Using VASP 6.6.1 with r2SCAN, we computed formation energy and band gap for 9 crystals of space group C2/m that contain oxygen. The values follow. These calculations say nothing about whether all of the crystals can be made. Some are known only on paper.

| crystal | formation energy (eV/atom) | band gap (eV) |
|---|---|---|
| Ba6NO3F2 | -2.56 | 0.0 |
| Hf5N5O2 | -2.44 | 0.0 |
| ZnSnO2 | -1.20 | 0.0 |
| GaInSiO4 | -1.89 | 0.0 |
| La2YCu3O6 | -2.57 | 2.8 |
| Ba4NbInO8 | -2.93 | 2.9 |
| HfSnO4 | -2.85 | 3.5 |
| Sr2TaInO6 | -3.00 | 4.6 |
| TaGaO4 | -2.70 | 4.7 |

The formation energy of Ba6NO3F2 (-2.56 eV/atom) is close to that of La2YCu3O6 (-2.57 eV/atom), while the band gaps differ clearly (0.0 eV and 2.8 eV). Broadly, a crystal with a higher formation energy has a smaller band gap. Compared with Ba4NbInO8, TaGaO4 has a higher formation energy (-2.70 eV/atom, -2.93 eV/atom) and still a larger band gap (4.7 eV, 2.9 eV).